Each row of the table is one of 14 films that contain arsenic, and the columns give the mean nearest-neighbour distance and surface energy. These values were obtained by calculation with PET-OMat-S in UPET.

```
crystal	crystal structure	film	mean nearest-neighbour distance (Å)	surface energy (J/m²)
TaAs(100)	I4_1md	5.2 Å	2.586	2.23
ZrAs2(001)	Pnma	18.2 Å	2.700	1.17
CoAs2(010)	P2_1/c	8.7 Å	2.303	1.06
Ni2AsP(010)	C2/m	5.2 Å	2.249	1.04
LaIr2As2(100)	P4/nmm	6.5 Å	2.597	0.90
Al4AsP3(010)	Cm	3.9 Å	2.323	0.66
Ga3AsP2(100)	I-4m2	7.8 Å	2.382	0.66
AlAs(11-20)	wurtzite	16.2 Å	2.461	0.63
Al4GaAs5(010)	Cm	4.0 Å	2.420	0.55
AlInAs2(11-20)	R3m	10.4 Å	2.515	0.52
AlGaSbAs(11-20)	R3m	8.3 Å	2.519	0.51
GaInAs2(11-20)	P3m1	6.2 Å	2.521	0.43
Ga2SbAs(010)	Pmc2_1	14.6 Å	2.547	0.39
CuAgAs2S2(100)	Pmn2_1	7.8 Å	2.298	0.33
```

Of all the crystals listed, ZrAs2(001) has the largest mean nearest-neighbour distance and Ni2AsP(010) the smallest mean nearest-neighbour distance, with 2.700 Å and 2.249 Å. If you look for a link between surface energy and mean nearest-neighbour distance here, you will not find a clear one.